The table lists the band gap on the k-point mesh, maximum atomic spin moment and volume per atom of 9 crystals that contain manganese, which we calculate with PBE+U in VASP. Zero stands for any gap under 0.1 eV.

```
crystal       structure  gap on the k-point mesh (eV)  max. spin moment of an atom (μB)  volume per atom (Å³)
MnSe2O6          P2_1/c                           1.4                              3.15                 14.74
KMnCrO4            Pnma                           0.0                              3.57                 12.04
Mg2VMnF10        P2_1/c                           0.7                              3.82                 13.01
Na2Mn5O10           P-1                           0.0                              3.88                 12.85
MnFe6Ge2O9       I4/mmm                           0.1                              4.34                 14.16
La2Mn2SiO7     P2_12_12                           2.9                              4.50                 14.79
Mn2Ag2Ge2O7        Ama2                           0.8                              4.58                 14.91
Li4Mn5Sb3O16         Cm                           0.0                              4.61                 11.74
MnInCu2F7          Imma                           0.3                              4.66                 14.54
```

Mn2Ag2Ge2O7 gives the largest volume per atom, 14.91 Å³. At the other end, Li4Mn5Sb3O16 gives 11.74 Å³. Crystals with a larger volume per atom mostly have a larger band gap on the k-point mesh as well. A case that does not fit is the comparison of MnFe6Ge2O9 (volume per atom 14.16 Å³, band gap on the k-point mesh 0.1 eV) with Mg2VMnF10 (volume per atom 13.01 Å³, band gap on the k-point mesh 0.7 eV), where the larger volume per atom is accompanied by a smaller band gap on the k-point mesh.